Values of band gap, bulk modulus and Young's modulus for crystals that contain aluminium

The table lists band gap, bulk modulus and Young's modulus for 8 crystals that contain aluminium. All values were calculated with PBEsol in SIESTA. With PBEsol, calculated band gaps usually fall short of experiment.

```
crystal,structure,band gap (eV),bulk modulus (GPa),Young's modulus (GPa)
AlP,wurtzite,1.843,84.00,111.81
Al2PN,R3m,0.000,105.85,116.28
AlP,R-3m,0.586,76.97,104.99
Lu2MgAl,Heusler,0.000,61.39,95.11
Al2CuRu,P4/mmm,0.000,168.27,232.24
AlGaSbAs,Pmm2,0.197,58.76,84.92
YAlN2,R-3m,0.568,197.37,278.15
AlNi,R-3m,0.000,170.56,193.85
```

The band gap does not follow the Young's modulus in any clear way here.